## Distance to the site's neighbours, substitution energy and change in volume per atom across point defects in crystals that contain cobalt

For 9 point defects in crystals that contain cobalt, the distance to the site's neighbours, substitution energy and change in volume per atom were calculated with PBEsol. The calculations were run in VASP, and the results are collected in the table below.

| crystal | crystal structure | defect | mean distance to neighbours (Å) | substitution energy (eV) | change in volume (%) |
|---|---|---|---|---|---|
| Co2NiSi6 | P-3m1 | Li-doped, cell of 36 atoms | 2.37 | 2.730 | 0.67 |
| AlCo | CsCl type | Ga-doped, cell of 32 atoms | 2.44 | 0.550 | 0.10 |
| TaCo2 | cubic Laves | Pt-doped, cell of 24 atoms | 2.44 | −0.184 | 2.10 |
| VCoSb | half-Heusler | Ta-doped, cell of 24 atoms | 2.47 | −0.135 | 1.33 |
| ZrGaCo2 | Heusler | Al-doped, cell of 32 atoms | 2.58 | −0.240 | 0.09 |
| CoGe | P2_13 | Zn-doped, cell of 32 atoms | 2.63 | 0.455 | −0.09 |
| NbCo2 | cubic Laves | Ta-doped, cell of 24 atoms | 2.78 | −0.171 | −0.01 |
| ScCo3B2 | P6/mmm | Mg-doped, cell of 36 atoms | 2.84 | 1.761 | −0.16 |
| LaCo2Ge2 | I4/mmm | Gd-doped, cell of 25 atoms | 3.18 | −0.111 | −1.40 |

The change in volume per atom and the substitution energy appear to vary independently of each other within this set. The substitution energy ranges from −0.240 eV for Al-doped ZrGaCo2 to 2.730 eV for Li-doped Co2NiSi6. The defects are neutral. Their energies refer to atoms exchanged with the pure elements.